The table gives calculated formation energy, maximum zone-centre phonon frequency without LO shift and minimum optical phonon frequency for 10 crystals of space group P-3m1 that contain tellurium. The calculations were done in the unnamed code at the rVV10 level.

| crystal | formation energy (eV/atom) | max. phonon at Γ, no LO shift (cm⁻¹) | min. optical phonon at Γ (cm⁻¹) |
|---|---|---|---|
| NbTeSe | -0.5498 | 277.1 | 16 |
| ZrSnTe4 | -0.4450 | 195.2 | 19 |
| In2Ge2Te5 | -0.1690 | 173.4 | 26 |
| Ge2Bi2Te5 | -0.1489 | 169.3 | 29 |
| Ga4GeTe7 | -0.1388 | 162.2 | -56 |
| CdSb4Te7 | -0.1511 | 155.3 | 19 |
| PtSnTe4 | -0.2304 | 151.5 | 31 |
| In2GeBi2Te7 | -0.2020 | 141.3 | -64 |
| Sr2Bi2Te5 | -0.6063 | 131.2 | -33 |
| Pb2Bi2Te5 | -0.2494 | 128.9 | 24 |

Of all the crystals in the table, PtSnTe4 has the highest minimum optical phonon frequency (31 cm⁻¹) and In2GeBi2Te7 the lowest (-64 cm⁻¹). Comparing the formation energy with the minimum optical phonon frequency does not show a clear pattern for these crystals. Negative entries in this phonon table are imaginary frequencies written with a minus sign. They show that the structure isn't stable as it is.